## Computed formation energy and minimum direct gap for crystals of space group C2/m

Calculations with PBE+D3(BJ) in VASP 6.6.1 gave the formation energy and minimum direct gap of 12 crystals of space group C2/m, which are listed in the table.

```
crystal     formation energy (eV/atom)  minimum direct gap (eV)
GaInSe2                        -0.4722                     0.84
Ga2SeS                         -0.6338                     1.18
PtSn2Se2S4                     -0.4818                     0.88
Bi4Se5S                        -0.4143                     0.15
Ca2ZnCl6                       -2.0599                     4.39
TaSbF8                         -2.6385                     1.24
MgCdH4O4                       -1.4283                     2.96
GaCuCl4                        -0.8751                     0.80
GaTe                           -0.3093                     0.77
GePbF8                         -2.0383                     2.24
NiPS3                          -0.3395                     0.72
Ga3Te2Se                       -0.3765                     0.77
```

Of all entries, Ca2ZnCl6 gave the largest minimum direct gap (4.39 eV) and Bi4Se5S the smallest (0.15 eV). Where the minimum direct gap was larger, the formation energy was usually lower. GaTe (minimum direct gap 0.77 eV, formation energy -0.3093 eV/atom) and Bi4Se5S (minimum direct gap 0.15 eV, formation energy -0.4143 eV/atom) did not fit: the crystal with the larger minimum direct gap had the higher formation energy. The mean minimum direct gap was 0.76 eV for the 5 crystals that contain selenium and 1.87 eV for all other entries.